This table holds the calculated band gaps of 16 crystals that contain selenium. The calculations were done in GPAW with local orbitals at the PBEsol level. Before these calculations, all structures were relaxed with HSE06. The mean atomic mass in the table is not a calculated result. It follows directly from the formula.

| crystal | mean atomic mass (u) | band gap (eV) |
|---|---|---|
| GeSe2 (I-42d) | 76.86 | 1.7 |
| CuBSe2 (I-42d) | 58.07 | 1.6 |
| AlAgSe2 (I-42d) | 73.20 | 1.1 |
| Al2Ag2TeSe3 (C2) | 79.28 | 1.1 |
| AlAgTeSe (I2_12_12_1) | 85.36 | 1.0 |
| MgPb2SeS2 (I4/mmm) | 96.97 | 0.9 |
| LiTaSe3 (R3c) | 84.96 | 0.8 |
| Li2TaNbSe6 (R3) | 76.16 | 0.7 |
| HfSe2 (Pca2_1) | 112.14 | 0.7 |
| CdAg2SiSe2S2 (C2) | 72.29 | 0.5 |
| LiAsSe2 (R3m) | 59.95 | 0.5 |
| Ge4Te3Se (Pm) | 94.04 | 0.4 |
| MgSn2SeS2 (I4/mmm) | 67.47 | 0.3 |
| HfTiSe4 (Pc) | 90.37 | 0.2 |
| Zn2Cu4GeSnSe8 (C2) | 75.50 | 0.0 |
| CuAgHgSiSe4 (I-4) | 89.50 | 0.0 |

If you sort the crystals by band gap, the mean atomic mass does not rise or fall in any clear pattern.